UPET calculations at the PET-OMat-S level gave the density, mean nearest-neighbour distance and formation energy of the 10 crystals of space group Pnma listed here. Unlike the other columns, the mean atomic mass follows directly from the formula.

\begin{tabular}{lrrrr}
\hline
crystal & density (g/cm³) & mean atomic mass (u) & mean nearest-neighbour distance (Å) & formation energy (eV/atom) \\
\hline
YPt & 10.6 & 142.0 & 2.89 & -1.26 \\
WP & 12.2 & 107.4 & 2.48 & -0.36 \\
CoWP & 12.4 & 91.2 & 2.25 & -0.45 \\
PdGe & 8.9 & 89.5 & 2.52 & -0.45 \\
RhGe & 9.4 & 87.8 & 2.48 & -0.53 \\
TiNiGe & 7.1 & 59.7 & 2.45 & -0.66 \\
NaLiTe & 3.5 & 52.5 & 2.94 & -1.01 \\
Ca2Ge & 3.0 & 50.9 & 3.05 & -0.61 \\
Ni2Si & 7.4 & 48.5 & 2.32 & -0.55 \\
VS & 5.1 & 41.5 & 2.33 & -0.90 \\
\hline
\end{tabular}

The density is highest for CoWP (12.4 g/cm³) and lowest for Ca2Ge (3.0 g/cm³). The mean atomic mass tends to be higher where the density is higher. CoWP runs against this: its density is higher than that of YPt (12.4 g/cm³ against 10.6 g/cm³), but its mean atomic mass is lower (91.2 u against 142.0 u). Why YPt is less dense than CoWP: its volume per atom is 22.336 Å³, against 12.229 Å³. This more than offsets its heavier atoms, as density equals mean atomic mass divided by volume per atom. Likewise, Ni2Si has a higher density than NaLiTe (7.4 g/cm³ against 3.5 g/cm³), while its mean atomic mass is lower: 48.5 u against 52.5 u. NaLiTe is less dense than Ni2Si although its atoms are heavier, because they take up more room: 24.764 Å³ per atom against 10.953 Å³. Density is mean atomic mass divided by volume per atom, so this accounts for the difference.